Here the calculated maximum zone-centre phonon frequency without LO shift, transverse speed of sound and longitudinal speed of sound are shown for 16 crystals of space group Pmn2_1. The values come from PET-OMat-S calculations carried out in UPET.

| crystal | max. phonon at Γ, no LO shift (cm⁻¹) | transverse speed of sound (km/s) | longitudinal speed of sound (km/s) |
|---|---|---|---|
| CuAgAs2Te2 | 218 | 1.6 | 3.369 |
| HfTiNi2Sn2 | 259 | 2.8 | 4.984 |
| Al2SbAs | 355 | 2.9 | 5.111 |
| MgAu2SiS4 | 497 | 1.3 | 2.125 |
| ZrHfC | 591 | 3.2 | 5.577 |
| V3O2F4 | 684 | 3.4 | 6.761 |
| ZrCoSi2 | 419 | 3.4 | 6.415 |
| In2SeS | 294 | 1.6 | 2.627 |
| NiIrGe | 258 | 1.9 | 4.466 |
| ZrPtSi2 | 355 | 2.5 | 5.003 |
| InNi2Bi | 208 | 1.7 | 3.570 |
| Ni2SiGe | 384 | 2.8 | 5.648 |
| HfGeO4 | 781 | 3.8 | 6.761 |
| TiWN | 632 | 3.4 | 6.194 |
| ZrPdSi2 | 349 | 2.8 | 5.681 |
| Ti2NiPtSi2 | 423 | 3.3 | 6.091 |

The transverse speed of sound mostly follows the longitudinal speed of sound, so that a higher longitudinal speed of sound tends to come with a higher transverse speed of sound. One exception is Ni2SiGe compared with Al2SbAs: its longitudinal speed of sound is higher, 5.648 km/s against 5.111 km/s, but its transverse speed of sound of 2.8 km/s is lower than the 2.9 km/s of Al2SbAs.